### Table of mean nearest-neighbour distance, density of states near the Fermi level and formation energy for crystals that contain hafnium

None of the numbers below were measured. The mean nearest-neighbour distance, density of states near the Fermi level and formation energy of these 11 crystals that contain hafnium were calculated with PBE in VASP 6.6.1. Mean atomic masses need no calculations of this kind, since the formula fixes them.

```
crystal	mean nearest-neighbour distance (Å)	mean atomic mass (u)	DOS within 0.2 eV of the Fermi level (states/eV per atom)	formation energy (eV/atom)
ZrHf (Cmmm)	3.0983	134.9	1.63	0.103
Hf2Ti2VN5 (I4/mmm)	2.0922	57.4	0.51	-1.561
Hf3V2N5 (R-3m)	2.1801	70.7	0.51	-1.398
HfSiGe2 (P-4m2)	2.4967	88.0	0.44	0.378
Zr2HfVN4 (Pmm2)	2.2104	58.5	0.44	-1.530
HfZn5Ni (P4/mmm)	2.5633	80.6	0.43	-0.189
HfTiN2 (P4/nmm)	2.1217	63.6	0.40	-1.728
HfTa2CN2 (P3m1)	2.2211	96.7	0.38	-1.035
HfVMoSi6 (P2)	2.5333	54.9	0.35	-0.448
HfWSi4 (C2/m)	2.6551	79.1	0.29	-0.333
BaSrHfRuO6 (F-43m)	2.1876	60.1	0.27	-2.601
```

There is a clear tendency here for a higher formation energy to come with a larger mean nearest-neighbour distance. The trend does not hold for HfSiGe2 and HfWSi4. With 0.378 eV/atom against -0.333 eV/atom, HfSiGe2 is the one whose formation energy is higher, but its mean nearest-neighbour distance is smaller (2.4967 Å against 2.6551 Å). The comparison of Hf2Ti2VN5 with BaSrHfRuO6 also goes against the trend. The formation energy of Hf2Ti2VN5 is higher (-1.561 eV/atom versus -2.601 eV/atom), while its mean nearest-neighbour distance (2.0922 Å) is smaller than that of BaSrHfRuO6 (2.1876 Å). Of all the crystals here, ZrHf has the largest mean nearest-neighbour distance (3.0983 Å) and Hf2Ti2VN5 the smallest (2.0922 Å).